**Table of calculated Fermi velocity and lattice parameter a: crystals with the rock-salt structure**

The following table gives the Fermi velocity and lattice parameter a of 10 crystals with the rock-salt structure, as calculated in GPAW 26.7.0 with PBEsol+D3. No calculation was needed for the mean atomic mass, since it follows from the formula.

```
crystal  mean Fermi velocity (×10⁵ m/s)  a (Å)  mean atomic mass (u)
GaS                                9.19  5.152                    51
BP                                10.93  4.272                    21
InAs                               8.72  5.605                    95
InP                                7.64  5.415                    73
InSe                               9.14  5.761                    97
AlAs                               7.65  5.224                    51
GaP                                8.30  5.085                    50
AlP                                6.68  5.015                    29
InTe                              10.70  6.107                   121
GaAs                               9.71  5.284                    72
```

In most cases, a higher mean atomic mass goes together with a larger lattice parameter a. For AlAs 5.224 Å, GaAs 5.284 Å, InAs 5.605 Å, where a single element moves down its group, the lattice parameter a goes up at each step.